This table holds calculated volume per atom, minimum optical phonon frequency, density and band gap for 10 crystals that contain zinc. The method is PBEsol, and the program is the unnamed code.

| crystal | structure | volume per atom (Å³) | min. optical phonon at Γ (cm⁻¹) | density (g/cm³) | band gap (eV) |
|---|---|---|---|---|---|
| ThZnIr | P-62m | 19.864 | 75.09 | 13.64 | 0.00 |
| Zn6Ni5Au | Pmmm | 12.116 | 86.29 | 10.08 | 0.00 |
| Zn2Ni2BiAs | P4mm | 15.282 | 75.49 | 9.64 | 0.00 |
| ThZn4C4 | I4/m | 12.609 | 65.54 | 7.92 | 0.00 |
| Sr2Zn3As2O2 | I4/mmm | 17.093 | 55.04 | 5.97 | 0.65 |
| ZnO | wurtzite | 11.778 | 88.50 | 5.74 | 0.70 |
| ZnCu2GeSe4 | I-42m | 21.398 | 59.40 | 5.64 | 0.00 |
| MgZn2O3 | I-4m2 | 11.801 | 117.75 | 4.76 | 1.39 |
| Zn3Cd2SeS4 | R3m | 21.960 | 33.00 | 4.75 | 1.14 |
| Li6ZnAg | R-3m | 16.082 | 69.00 | 2.77 | 0.00 |

Crystals with a higher minimum optical phonon frequency mostly have a smaller volume per atom. ThZn4C4 and ThZnIr are one counterexample. The minimum optical phonon frequency of ThZnIr (75.09 cm⁻¹) is higher than that of ThZn4C4 (65.54 cm⁻¹), but the volume per atom of ThZnIr (19.864 Å³) is larger than that of ThZn4C4 (12.609 Å³). ThZnIr (minimum optical phonon frequency 75.09 cm⁻¹) and Zn2Ni2BiAs (minimum optical phonon frequency 75.49 cm⁻¹) are nearly level in minimum optical phonon frequency. In volume per atom they differ clearly, 19.864 Å³ against 15.282 Å³. The 3 crystals that contain oxygen have a mean minimum optical phonon frequency of 87.10 cm⁻¹. The others average 66.26 cm⁻¹. The minimum optical phonon frequency ranges from 33.00 cm⁻¹ for Zn3Cd2SeS4 up to 117.75 cm⁻¹ for MgZn2O3.